# Comparing point defects in crystals that contain lithium by maximum gap near the Fermi level and defect formation energy

Here we look at 13 point defects in crystals that contain lithium. For each one, the table gives the maximum gap near the Fermi level and defect formation energy as calculated with PBEsol using Quantum ESPRESSO.

| crystal | crystal structure | defect | max. gap near the Fermi level (eV) | defect formation energy (eV) |
|---|---|---|---|---|
| Li14P2N6O3 | P-3 | O interstitial, cell of 26 atoms | 3.8 | −0.884 |
| LiCl | Immm | Cl vacancy, −2% biaxial strain in the (110) plane, cell of 31 atoms | 3.9 | 0.822 |
| LiH | R-3m | H vacancy, −2.4% biaxial strain in the (111) plane, cell of 53 atoms | 1.7 | 1.508 |
| LiNbO3 | R-3 | Nb-on-Li antisite, cell of 40 atoms | 2.8 | 2.563 |
| LiH2N | I-4 | H vacancy (site 1 of 2), cell of 31 atoms | 2.2 | 2.592 |
| LiTa2AgO6 | R3 | Ag-on-Li antisite, cell of 40 atoms | 1.9 | 3.740 |
| Li3CrO4 | Pmn2_1 | O vacancy (site 3 of 3), cell of 31 atoms | 1.5 | 4.658 |
| NaLiTaNbO6 | R3 | O vacancy (3-fold site), cell of 39 atoms | 2.8 | 6.228 |
| NaLiY2O4 | P2_1 | O vacancy (site 1 of 4), cell of 31 atoms | 2.6 | 6.517 |
| LiBO2 | P2_1/c | O vacancy (4-fold site), cell of 31 atoms | 2.9 | 6.593 |
| Li2SiO3 | Cmc2_1 | Si vacancy, cell of 35 atoms | 4.1 | 11.370 |
| Li3VO4 | Pmn2_1 | V vacancy, cell of 31 atoms | 1.5 | 12.892 |
| LiTaGeO5 | C2/c | Ta vacancy, cell of 31 atoms | 2.8 | 19.520 |

Within this table, knowing the maximum gap near the Fermi level of a crystal does not help to predict its defect formation energy in any clear way. On average, the defect formation energy is 7.320 eV for the 10 crystals that contain oxygen and 1.641 eV for the remaining ones. Among these crystals, the Ta vacancy in LiTaGeO5 has the highest defect formation energy (19.520 eV). The lowest value, −0.884 eV, is found for the O interstitial in Li14P2N6O3.